# A look at electron affinity, minimum direct gap and ionisation energy in films with (010) faces

Using VASP 6.6.1 and LDA, we calculated the electron affinity, minimum direct gap and ionisation energy for 12 films with (010) faces, and the table shows the results. These calculations start from structures that had already been relaxed with another method, PBEsol.

| crystal | crystal structure | film | electron affinity (eV) | minimum direct gap (eV) | ionisation energy (eV) |
|---|---|---|---|---|---|
| Si2N2O(010) | Cmc2_1 | 8.3 Å | 3.9 | 3.05 | 6.8 |
| LiGaS2(010) | Pna2_1 | 3.9 Å | 3.7 | 3.06 | 6.7 |
| TaVO5(010) | P2_1/m | 9.3 Å | 5.6 | 1.06 | 6.7 |
| AlAgSeS(010) | Cc | 4.1 Å | 3.9 | 2.72 | 6.3 |
| Cd2SnO4(010) | Pbam | 10.0 Å | 5.6 | 0.66 | 6.3 |
| Sr2Ca2H7Br(010) | – | 14 Å, Br at the surface | 3.1 | 3.09 | 6.0 |
| Al4SbAs2P(010) | Cm | 6.1 Å | 5.3 | 0.16 | 5.5 |
| Al2GaIn2As5(010) | Cm | 8.3 Å | 4.3 | 1.24 | 5.3 |
| Ge3TeSeS(010) | Cm | 4.0 Å | 4.2 | 1.01 | 5.1 |
| Ge2BiSbTe5(010) | Cm | 12.1 Å | 4.3 | 0.49 | 4.8 |
| Al5InN6(010) | C2/m | 8.9 Å | 4.4 | 0.30 | 4.7 |
| Y2Sc2InN5(010) | Immm | 9.3 Å | 3.4 | 0.70 | 4.0 |

Crystals with a larger electron affinity tend to have a smaller minimum direct gap, though not in every case. Compare TaVO5(010) with Ge2BiSbTe5(010). TaVO5(010) has a larger electron affinity, 5.6 eV against 4.3 eV, and still its minimum direct gap, at 1.06 eV, is larger than that of Ge2BiSbTe5(010), at 0.49 eV. Likewise, Al2GaIn2As5(010) has a larger electron affinity than Y2Sc2InN5(010) (4.3 eV and 3.4 eV respectively), yet its minimum direct gap is larger: 1.24 eV, compared with 0.70 eV for Y2Sc2InN5(010).